The table lists 10 crystals of space group Pmm2 with their density of states near the Fermi level, formation energy and volume per atom, calculated with PBEsol in VASP 6.6.1. The mean atomic mass is not a result of the calculations. It follows from the formula.

```
crystal     DOS within 0.2 eV of the Fermi level (states/eV per atom)  formation energy (eV/atom)  mean atomic mass (u)  volume per atom (Å³)
HgSnTeS                                                          0.18                      -0.184                 119.7                26.984
Cu3Sn2Bi3                                                        0.40                       0.181                 131.9                22.653
HfTiCuAs3                                                        0.47                      -0.642                  85.8                16.600
NbRuN2                                                           0.50                      -0.428                  55.5                10.466
HfTi2VN4                                                         0.53                      -1.675                  47.6                 9.626
Ni3Pd3Sn2                                                        0.55                      -0.321                  91.6                14.204
InNi3Cu3Sn                                                       0.75                       0.272                  75.0                14.516
TaNbC2                                                           0.81                      -0.229                  74.5                11.340
SrHf7                                                            0.85                       0.251                 167.1                22.948
FeNi6Pt                                                          1.25                      -0.050                  75.4                11.154
```

- Comparing any two crystals, the one with the higher mean atomic mass usually has the larger volume per atom too.
- Cu3Sn2Bi3 and HgSnTeS go against this tendency: Cu3Sn2Bi3 has the higher mean atomic mass (131.9 u against 119.7 u), yet its volume per atom, 22.653 Å³, is smaller than that of HgSnTeS, 26.984 Å³.
- Of the crystals listed, 4 contain tin. Their mean volume per atom is 19.589 Å³, compared with 13.689 Å³ for the others.